For 15 crystals that contain gold, we calculated the densities of states near the Fermi level with PBEsol, using FLEUR, and the results are collected in the table below. The crystal structures used here had been relaxed beforehand with a different method, PBE. Unlike the other columns, the mean atomic mass comes from the formula rather than from the calculations.

| crystal | structure | DOS within 0.2 eV of the Fermi level (states/eV per atom) | mean atomic mass (u) |
|---|---|---|---|
| NbAu7 | Im-3m | 1.425 | 183.96 |
| La2Au3Sb | Pmm2 | 0.538 | 165.08 |
| InAuTe2 | P3m1 | 0.232 | 141.75 |
| CuAu3Sn4 | P2/m | 0.353 | 141.16 |
| In3Au | P4/mmm | 0.418 | 135.36 |
| Ga3Au3Sb2 | Pmm2 | 0.394 | 130.45 |
| Ag3Au | Cu3Au type | 0.276 | 130.15 |
| AuPd3 | Cu3Au type | 1.356 | 129.06 |
| Cu3Au3Sn2 | R-3m | 0.270 | 127.37 |
| Ni3Au3Sn2 | Pm | 0.555 | 125.55 |
| CuAuSn2 | P-6m2 | 0.360 | 124.48 |
| InAuSe2 | P3m1 | 0.178 | 117.43 |
| Co2AuPdGe4 | Pm | 0.444 | 88.97 |
| CoAuSi2 | Pmn2_1 | 0.373 | 78.02 |
| Al6CoAu | P-6m2 | 0.567 | 52.22 |

- The highest density of states near the Fermi level in the table belongs to NbAu7 (1.425 states/eV per atom), and the lowest belongs to InAuSe2 (0.178 states/eV per atom).
- The data give no clear sign that the density of states near the Fermi level depends on the mean atomic mass in this set.
- Ag3Au and AuPd3 have nearly the same mean atomic mass (130.15 u and 129.06 u), but their density of states near the Fermi level differs clearly, at 0.276 states/eV per atom and 1.356 states/eV per atom.